### Calculated volume per atom, net spin moment per atom, band gap on the k-point mesh and formation energy for crystals that contain barium

Here we compare volume per atom, net spin moment per atom, band gap on the k-point mesh and formation energy for 10 crystals that contain barium. The values come from calculations with PBE+U, run in VASP 6.6.1. Gaps under 0.1 eV are given as zero.

```
crystal,structure,volume per atom (Å³),net moment per atom (μB),gap on the k-point mesh (eV),formation energy (eV/atom)
BaGdCl5,C2/c,26.8,1.0,3.93,-2.85
BaEu4Cl10,I4/mmm,29.8,1.9,3.24,-2.90
BaScFe2O5,P4/nmm,12.9,0.0,1.76,-2.50
BaV2As2O8,R-3,14.1,0.0,1.24,-2.25
BaCrAlO4,C2,15.8,0.4,0.96,-2.87
BaEuSi4,Pnma,26.8,1.2,0.63,-0.37
Ba2SrV2O6,I4/mmm,15.4,0.0,0.33,-2.83
Ba3CoIrO6,C2/c,15.7,0.2,0.00,-2.28
BaGdAuSi3,Fddd,23.2,1.3,0.00,-0.60
BaEuCuSi3,Fddd,23.8,0.0,0.00,-0.45
```

Group the crystals by whether they contain oxygen. There are 5 that do, with a mean net spin moment per atom of 0.1 μB. The others have a mean of 1.1 μB. There is a tendency here. Crystals with a larger net spin moment per atom mostly show a larger volume per atom too. Not every crystal fits. Ba3CoIrO6 has a larger net spin moment per atom than BaEuCuSi3 (0.2 μB against 0.0 μB), but a smaller volume per atom (15.7 Å³ against 23.8 Å³).